For 8 potassium-doped crystals that contain oxygen, the substitution energy, distance to the site's neighbours and change in volume per atom were calculated with PBE using VASP 6.6.1. The results are collected in the following table.

| crystal | crystal structure | defect | substitution energy (eV) | mean distance to neighbours (Å) | change in volume (%) |
|---|---|---|---|---|---|
| CsOs2O6 | Fd-3m | K-doped, cell of 36 atoms | 0.226 | 3.14 | -0.676 |
| BaTiO3 | R3m | K-doped, −1% biaxial strain in the (0001) plane, cell of 35 atoms | 4.096 | 2.88 | -0.444 |
| Ba2MgB6O12 | R-3 | K-doped, cell of 42 atoms | 4.720 | 2.95 | 0.970 |
| SrBe3O4 | P-62c | K-doped, cell of 48 atoms | 4.364 | 2.92 | 0.381 |
| SrTiO3 | cubic perovskite | K-doped, cell of 35 atoms | 4.256 | 2.84 | 0.219 |
| BaSnO3 | cubic perovskite | K-doped, cell of 40 atoms | 4.097 | 3.02 | -0.198 |
| Sr2ZrHfO6 | I4/m | K-doped, cell of 40 atoms | 4.217 | 2.92 | 0.667 |
| Ba3Zr2HfO9 | P4/mmm | K-doped, cell of 30 atoms | 3.977 | 3.03 | -0.191 |

No crystal in the table exceeds the change in volume per atom of K-doped Ba2MgB6O12, which is 0.970 %, and none falls below that of K-doped CsOs2O6, which is -0.676 %. There is a general tendency for the change in volume per atom to be larger in crystals with a higher substitution energy. The tendency does not hold for K-doped BaTiO3 and K-doped Ba3Zr2HfO9: with 4.096 eV the substitution energy of K-doped BaTiO3 is higher than the 3.977 eV of K-doped Ba3Zr2HfO9, while the change in volume per atom of K-doped BaTiO3, -0.444 %, is smaller than that of K-doped Ba3Zr2HfO9, -0.191 %. Among the crystals in the table, 3 contain strontium. Their mean change in volume per atom is 0.422 %, while that of the rest is -0.108 %.

Defect energies are stated for neutral defects, with atoms exchanged with the pure elements.